Calculated Young's modulus and Poisson's ratio of crystals with the Heusler structure

For each of 17 crystals with the Heusler structure, we calculated the Young's modulus and Poisson's ratio with PBEsol, using the unnamed plane-wave code, and the results are collected in the table below.

| crystal | Young's modulus (GPa) | Poisson's ratio |
|---|---|---|
| LiAg2Sn | 57.6 | 0.3714 |
| LiPd2Sn | 68.6 | 0.4089 |
| AlCu2Ag | 68.7 | 0.4176 |
| LiSc2Co | 75.2 | 0.3463 |
| ErYCu2 | 95.0 | 0.2812 |
| Ti2TaW | 103.9 | 0.4040 |
| MnNi2Sn | 110.9 | 0.3863 |
| TiNbMo2 | 131.2 | 0.3946 |
| Ta2ZnMo | 131.3 | 0.3944 |
| MnFe2Ge | 173.9 | 0.3811 |
| LiCo2Sn | 185.9 | 0.2826 |
| MnFe2Si | 206.6 | 0.3699 |
| CrGaCo2 | 224.5 | 0.3363 |
| AlFe2Sn | 248.0 | 0.2790 |
| MnGaCo2 | 250.4 | 0.3101 |
| AlFeCo2 | 279.9 | 0.2767 |
| LiIr2Si | 352.7 | 0.2675 |

Of all the crystals in the table, AlCu2Ag has the highest Poisson's ratio, at 0.4176, and LiIr2Si the lowest Poisson's ratio, at 0.2675. If you sort the table by Poisson's ratio, you will find that a higher Poisson's ratio generally means a lower Young's modulus. One exception is worth pointing out: Ti2TaW has a higher Poisson's ratio than LiAg2Sn (0.4040 against 0.3714), but its Young's modulus is higher, 103.9 GPa compared with 57.6 GPa. Averaged over the 5 crystals that contain cobalt, the Poisson's ratio is 0.3104. For the remaining crystals the average is 0.3630. A similar Poisson's ratio does not guarantee a similar Young's modulus. LiAg2Sn has 0.3714 and MnFe2Si has 0.3699, yet their Young's modulus values are 57.6 GPa and 206.6 GPa.